Lattice parameter c, volume per atom, lattice parameter b and band gap of crystals of space group P2/c that contain oxygen, calculated values

For 9 crystals of space group P2/c that contain oxygen, we calculated the lattice parameter c, volume per atom, lattice parameter b and band gap with PBE, using VASP 6.6.1. The results are given below.

```
crystal  c (Å)  volume per atom (Å³)   b (Å)  band gap (eV)
ZnSnO3   5.531                11.709  5.3086            0.0
TiWO4    4.894                10.898  5.6444            0.0
VWO4     5.051                11.010  5.6695            0.0
NiWO4    4.964                10.906  5.7128            0.6
ZrWO4    5.770                13.661  5.7321            0.0
LuTaO4   5.248                12.579  5.7549            4.3
NbInO4   5.202                12.467  5.8745            3.1
TaInO4   5.226                12.514  5.8812            3.5
TaAuO4   5.225                12.936  6.1409            0.0
```

Of the crystals in the table, ZrWO4 has the largest volume per atom (13.661 Å³) and TiWO4 the smallest volume per atom (10.898 Å³). Where the volume per atom is larger, the lattice parameter c is usually larger too. Compared with ZnSnO3, TaAuO4 has a larger volume per atom (12.936 Å³ against 11.709 Å³) but a smaller lattice parameter c (5.225 Å against 5.531 Å), contrary to the trend. The mean volume per atom is 12.676 Å³ among the 3 crystals that contain tantalum and 11.775 Å³ among the rest.

Compared with measurement, band gaps from PBE are usually too small.